For 9 crystals of two elements, SCAN calculations in GPAW 26.7.0 yield the elastic constant C12 and Young's modulus shown in the table.

| crystal | structure | C12 (GPa) | Young's modulus (GPa) |
|---|---|---|---|
| SnC | zinc blende | 97 | 228.42 |
| AlP | wurtzite | 62 | 128.20 |
| GaP | wurtzite | 60 | 138.15 |
| ZnSe | zinc blende | 54 | 80.85 |
| InP | wurtzite | 49 | 90.06 |
| GaAs | wurtzite | 49 | 115.92 |
| ZnTe | zinc blende | 40 | 67.30 |
| SnS | rock salt | 16 | 85.27 |
| GeSe | rock salt | 7 | 113.73 |

In general, where the elastic constant C12 is higher, the Young's modulus is higher too. The trend fails for ZnSe against GeSe: ZnSe leads in elastic constant C12 (54 GPa against 7 GPa), but its Young's modulus is lower (80.85 GPa against 113.73 GPa). SnC has the highest elastic constant C12 in the table, at 97 GPa, and GeSe the lowest, at 7 GPa. Replacing one element by the next in its group lowers the elastic constant C12 each time: AlP 62 GPa, GaP 60 GPa, InP 49 GPa.